The table lists the ionisation energy, surface energy and mean nearest-neighbour distance of 7 films that contain germanium, as calculated with PBE in GPAW.

```
crystal         crystal structure   film  ionisation energy (eV)  surface energy (J/m²)  mean nearest-neighbour distance (Å)
Si2GeC(11-20)                 R3m  3.4 Å                    4.80                  0.435                                 1.94
MgGeN2(11-20)                P3m1  8.1 Å                    4.93                  1.085                                 1.88
Si3Ge3SnC(010)                 Cm  7.6 Å                    4.50                  0.725                                 2.19
ZnGeN2(11-20)                 R3m  9.7 Å                    5.34                  1.097                                 1.87
ZrGeO4(010)                P2_1/m  3.7 Å                    7.64                  0.552                                 1.83
HfGeO4(100)                  Cmmm  9.8 Å                    7.70                  0.935                                 1.93
ZnGeSeC(11-20)                R3m  5.3 Å                    4.65                  0.427                                 2.00
```

Among the crystals listed, HfGeO4(100) has the highest ionisation energy, at 7.70 eV, and Si3Ge3SnC(010) the lowest, at 4.50 eV. The ionisation energy is mostly lower where the mean nearest-neighbour distance is larger. This tendency is not followed by HfGeO4(100) and ZnGeN2(11-20). Although HfGeO4(100) has the larger mean nearest-neighbour distance (1.93 Å against 1.87 Å), its ionisation energy is higher (7.70 eV against 5.34 eV). When the 3 crystals that contain carbon are taken separately, their mean ionisation energy is 4.65 eV, against 6.40 eV for all others. The ionisation energy is 4.80 eV for Si2GeC(11-20) and 7.70 eV for HfGeO4(100), a clear difference, even though the mean nearest-neighbour distance is almost the same (1.94 Å and 1.93 Å).